Computed Fermi velocity and elastic constant C33 of crystals of space group P4/mmm

The table below lists Fermi velocity and elastic constant C33 for 16 crystals of space group P4/mmm, all calculated with PBEsol in the unnamed plane-wave code.

| crystal | mean Fermi velocity (×10⁵ m/s) | C33 (GPa) |
|---|---|---|
| NbCrC2 | 3.195 | 606.9 |
| HfTiAsC | 5.446 | 461.4 |
| TaAlRu2 | 4.830 | 448.9 |
| TaCo2Ru | 3.288 | 412.1 |
| PdMoSi2 | 3.928 | 318.4 |
| Nb2CoRu | 2.851 | 277.0 |
| NiPd2Sn | 1.756 | 259.1 |
| NbAu3 | 6.212 | 233.1 |
| AuPd | 5.074 | 226.0 |
| MgFeO2 | 3.882 | 217.4 |
| AgPd | 7.113 | 197.5 |
| TiAl2Pt | 3.714 | 179.3 |
| In2Ni | 7.271 | 170.9 |
| SnSF2 | 1.703 | 165.3 |
| TiAg3 | 3.880 | 157.3 |
| Cd2AsH | 7.854 | 100.2 |

In this table, the Fermi velocity and the elastic constant C33 show no clear relation to each other. At one end of the Fermi velocity range we find Cd2AsH with 7.854 ×10⁵ m/s, and at the other end SnSF2 with 1.703 ×10⁵ m/s.